# Crystals that contain niobium: computed entropy at 298 K and band gap

The table lists the entropy at 298 K and band gap of 13 crystals that contain niobium, which we calculate with r2SCAN in VASP.

```json
[
  {"crystal": "NbPt", "structure": "Pmma", "entropy at 298 K (J/(K·mol of atoms))": 35.98, "band gap (eV)": 0.00},
  {"crystal": "NbW", "structure": "Fd-3m", "entropy at 298 K (J/(K·mol of atoms))": 31.84, "band gap (eV)": 0.00},
  {"crystal": "NbPtSi", "structure": "Pnma", "entropy at 298 K (J/(K·mol of atoms))": 30.22, "band gap (eV)": 0.00},
  {"crystal": "NbMo", "structure": "Cmmm", "entropy at 298 K (J/(K·mol of atoms))": 29.51, "band gap (eV)": 0.00},
  {"crystal": "NbAl", "structure": "Cmmm", "entropy at 298 K (J/(K·mol of atoms))": 25.95, "band gap (eV)": 0.00},
  {"crystal": "NbSi", "structure": "Cmcm", "entropy at 298 K (J/(K·mol of atoms))": 24.09, "band gap (eV)": 0.00},
  {"crystal": "Ba2TiNbO6", "structure": "Fm-3m", "entropy at 298 K (J/(K·mol of atoms))": 21.11, "band gap (eV)": 0.00},
  {"crystal": "BaSrNbAlO6", "structure": "F-43m", "entropy at 298 K (J/(K·mol of atoms))": 19.59, "band gap (eV)": 3.46},
  {"crystal": "Ba2NbAlO6", "structure": "Fm-3m", "entropy at 298 K (J/(K·mol of atoms))": 19.52, "band gap (eV)": 3.46},
  {"crystal": "NbInO4", "structure": "P2/c", "entropy at 298 K (J/(K·mol of atoms))": 18.55, "band gap (eV)": 3.75},
  {"crystal": "ScNbO4", "structure": "P2/c", "entropy at 298 K (J/(K·mol of atoms))": 16.89, "band gap (eV)": 3.98},
  {"crystal": "NbGaO4", "structure": "P2/c", "entropy at 298 K (J/(K·mol of atoms))": 16.52, "band gap (eV)": 3.57},
  {"crystal": "NbAlO4", "structure": "P2/c", "entropy at 298 K (J/(K·mol of atoms))": 13.85, "band gap (eV)": 3.68}
]
```

NbPt gives the highest entropy at 298 K, 35.98 J/(K·mol of atoms). At the other end, NbAlO4 gives 13.85 J/(K·mol of atoms). The entropy at 298 K and the band gap tend to run in opposite directions: where the entropy at 298 K is higher, the band gap is usually smaller.

A comparison of NbInO4 and NbGaO4 runs against this tendency. NbInO4 has the higher entropy at 298 K of the two (18.55 J/(K·mol of atoms) against 16.52 J/(K·mol of atoms)), while its band gap (3.75 eV) is larger than that of NbGaO4 (3.57 eV). For the 7 crystals that contain oxygen, the mean entropy at 298 K is 18.00 J/(K·mol of atoms), compared with 29.60 J/(K·mol of atoms) for the rest. The entropy at 298 K rises steadily through the series NbAlO4 13.85 J/(K·mol of atoms), NbGaO4 16.52 J/(K·mol of atoms), NbInO4 18.55 J/(K·mol of atoms), in which one element descends its group.